This table holds calculated c-axis product of resistivity and mean free path, c-axis Drude plasma energy and Fermi velocity of 11 crystals of three elements. Method: r2SCAN, program: the unnamed code. Atomic positions and cells were first relaxed with PBEsol. Mean atomic mass is fixed by the formula, so it is not a result of these calculations.

```
crystal           c-axis product of resistivity and mean free path (×10⁻¹⁶ Ω m²)  c-axis Drude plasma energy (eV)  mean atomic mass (u)  mean Fermi velocity (×10⁵ m/s)
AlNiPt (I4mm)                                                              9.756                            5.995                 93.58                             5.5
Ti2CuRu (P4mm)                                                             9.378                            4.414                 65.09                             2.9
Ti2AlCu (I4/mmm)                                                          10.141                            4.413                 46.57                             3.3
AlCuRu (I4mm)                                                             12.696                            4.296                 63.87                             3.1
Ti2InCu (I4/mmm)                                                          12.412                            4.236                 68.52                             3.6
TiTaIr2 (P4/mmm)                                                          16.605                            4.090                153.31                             4.6
TiNbRu2 (P4/mmm)                                                          13.582                            3.984                 85.73                             3.7
NbSiC2 (P-4m2)                                                            12.820                            3.903                 36.25                             3.5
TaSiC2 (P-4m2)                                                            14.955                            3.780                 58.26                             4.2
TiCoIr2 (P4mm)                                                            15.221                            3.246                122.81                             2.8
TiMoGe (R3m)                                                              27.191                            1.936                 72.15                             1.9
```

The largest c-axis product of resistivity and mean free path belongs to TiMoGe (27.191 ×10⁻¹⁶ Ω m²), the smallest to Ti2CuRu (9.378 ×10⁻¹⁶ Ω m²). A smaller c-axis product of resistivity and mean free path is mostly found in crystals whose c-axis Drude plasma energy is higher. Compare TiTaIr2 and NbSiC2: the c-axis Drude plasma energy is higher for TiTaIr2 (4.090 eV, against 3.903 eV), but the c-axis product of resistivity and mean free path is larger (16.605 ×10⁻¹⁶ Ω m², against 12.820 ×10⁻¹⁶ Ω m²). 4 crystals here contain copper. Their c-axis product of resistivity and mean free path averages 11.157 ×10⁻¹⁶ Ω m², against 15.733 ×10⁻¹⁶ Ω m² for the others.